**Basal-plane lattice thermal conductivity at 300 K, band gap and minimum optical phonon frequency in crystals that contain gallium, calculated values**

The table lists the basal-plane lattice thermal conductivity at 300 K, band gap and minimum optical phonon frequency of 6 crystals that contain gallium, calculated with PBEsol in the unnamed code.

| crystal | structure | basal-plane lattice thermal conductivity at 300 K (W/(m K)) | band gap (eV) | min. optical phonon at Γ (cm⁻¹) |
|---|---|---|---|---|
| AlGa3As2P2 | R3m | 34.74 | 1.1 | 53.6 |
| Al3GaSb4 | R3m | 32.78 | 0.6 | 38.0 |
| Ga3In2N5 | R3m | 65.04 | 0.2 | 57.7 |
| Ga3SbAs2 | I-4m2 | 20.81 | 0.0 | 55.9 |
| AlGaIn2Sb4 | R3m | 11.81 | 0.0 | 28.8 |
| Ga7Sb3As4 | R3m | 17.15 | 0.0 | 28.8 |

A higher basal-plane lattice thermal conductivity at 300 K mostly goes with a larger band gap. Ga3In2N5 runs against this: its basal-plane lattice thermal conductivity at 300 K is higher than that of AlGa3As2P2 (65.04 W/(m K) against 34.74 W/(m K)), yet its band gap is smaller (0.2 eV against 1.1 eV).

Band gaps calculated with PBEsol are usually smaller than measured ones.